### Values of formation energy and mean nearest-neighbour distance for crystals of four elements

Calculations with r2SCAN in VASP yield the formation energy and mean nearest-neighbour distance of the 10 crystals of four elements in the table. Unlike the other columns, the mean atomic mass is fixed by the formula alone.

| crystal | structure | formation energy (eV/atom) | mean nearest-neighbour distance (Å) | mean atomic mass (u) |
|---|---|---|---|---|
| AlGa2InSb4 | R3m | -0.223 | 2.6798 | 96 |
| HfCo6Si2Ge4 | P-6m2 | -0.292 | 2.3903 | 68 |
| Cd2Ge2TeS3 | Pmmm | -0.298 | 2.7461 | 74 |
| Ga4In2SbAs5 | P3m1 | -0.338 | 2.5215 | 84 |
| Ta3Nb3C5N | Pm | -0.437 | 2.1360 | 75 |
| Al3InAs2P2 | Pm | -0.598 | 2.4087 | 51 |
| Pd4Ir4Si7Ge | Pm | -0.639 | 2.4124 | 91 |
| NbAlPb2O6 | Amm2 | -2.399 | 2.0352 | 63 |
| LuHfNO2 | Pmma | -2.750 | 2.0715 | 80 |
| ZrHfNb2O8 | P2 | -3.246 | 2.0025 | 49 |

Of the crystals listed, Cd2Ge2TeS3 has the largest mean nearest-neighbour distance, at 2.7461 Å, and ZrHfNb2O8 the smallest mean nearest-neighbour distance, at 2.0025 Å. Crystals with a larger mean nearest-neighbour distance tend to have a higher formation energy as well. The tendency does not hold for Ga4In2SbAs5 and HfCo6Si2Ge4: the mean nearest-neighbour distance of Ga4In2SbAs5 is larger (2.5215 Å against 2.3903 Å), but its formation energy, -0.338 eV/atom, is lower than that of HfCo6Si2Ge4, -0.292 eV/atom. Also contrary to the tendency, Pd4Ir4Si7Ge has a larger mean nearest-neighbour distance than Ta3Nb3C5N, 2.4124 Å compared with 2.1360 Å, while its formation energy, at -0.639 eV/atom, is lower than the -0.437 eV/atom found for Ta3Nb3C5N. Such calculations leave open whether each crystal here can actually be made, and a few are known only on paper.